**Mean nearest-neighbour distance and surface energy for a set of films that contain phosphorus**

The following table gathers calculated mean nearest-neighbour distance and surface energy for 17 films that contain phosphorus. The calculations were performed in UPET at the PET-OMAD-S level.

```
crystal,crystal structure,film,mean nearest-neighbour distance (Å),surface energy (J/m²)
Os2P2NCl(010),Pc,11.2 Å,2.05,0.441
Li3PSe2S2(110),Fmm2,14.4 Å,2.24,0.325
MoP2(010),Cmc2_1,5.6 Å,2.27,1.390
GaRu2P(100),P2_1,14.3 Å,2.33,2.230
Ga2AsP(11-20),R3m,3.9 Å,2.33,0.627
VP(11-20),NiAs type,12.4 Å,2.33,2.151
AlGaTlP3(010),Imm2,4.0 Å,2.34,0.635
GaIn2P3(100),Imm2,4.0 Å,2.37,0.614
Al2InP3(100),Imm2,8.0 Å,2.37,0.887
AlGa2In2P5(010),Cm,5.9 Å,2.37,0.845
Ga3SbAsP(11-20),P3m1,4.1 Å,2.39,0.505
ZnSnAsP(010),Cc,12.3 Å,2.41,0.691
YCuAsP(100),P4/nmm,3.8 Å,2.46,1.245
In2SbP(11-20),R3m,6.7 Å,2.61,0.494
SnP(100),I4mm,9.5 Å,2.61,0.733
BaCd2P2(11-20),P-3m1,4.5 Å,2.66,0.626
Ba2TlPCl2(11-20),P-6m2,4.4 Å,2.97,0.314
```

One looks in vain here for a systematic link between the surface energy and the mean nearest-neighbour distance. The surface energy ranges from 0.314 J/m² for Ba2TlPCl2(11-20) to 2.230 J/m² for GaRu2P(100).